Calculated values of effective hole mass, band gap and effective electron mass for crystals that contain cadmium

The following table collects the calculated effective hole mass, band gap and effective electron mass of 12 crystals that contain cadmium. The calculations were carried out in GPAW at the PW91 level. The structures used here are those obtained earlier by relaxation with r2SCAN.

```
crystal          structure  hole mass (mₑ)  band gap (eV)  electron mass (mₑ)
CaMg2CdS4               Cm             1.7           2.50               0.260
CaMg2CdO4               Cm             2.6           1.87               0.329
MgZnCd4S6             P3m1             0.5           1.37               0.160
Mg4Cd4Te5Se3            Pm             0.3           1.10               0.127
Mg3ZnCd4Te5Se3          Pm             0.3           0.91               0.105
Mg2Zn2Cd4Te5Se3         Pm             0.2           0.72               0.088
MgZn3Cd4Te5Se3          Pm             0.2           0.68               0.079
Zn4Cd4Te5Se3            Pm             0.2           0.58               0.066
CdSnO2              P2_1/m             0.9           0.57               0.427
Zn2Cd2HgTe5             Cm             0.1           0.44               0.044
Cd4TeSeS2               Cm             0.2           0.40               0.074
Cd4Te3Se              P3m1             0.1           0.33               0.050
```

- The largest effective electron mass in the table belongs to CdSnO2, with 0.427 mₑ, and the smallest to Zn2Cd2HgTe5, with 0.044 mₑ.
- A larger effective electron mass goes, as a rule, with a larger effective hole mass.
- An exception is CdSnO2 compared with CaMg2CdS4. Although CdSnO2 has the larger effective electron mass, 0.427 mₑ against 0.260 mₑ, its effective hole mass of 0.9 mₑ is smaller than the 1.7 mₑ of CaMg2CdS4.
- Averaged over the 8 crystals that contain tellurium, the effective electron mass is 0.079 mₑ, compared with 0.294 mₑ for the others.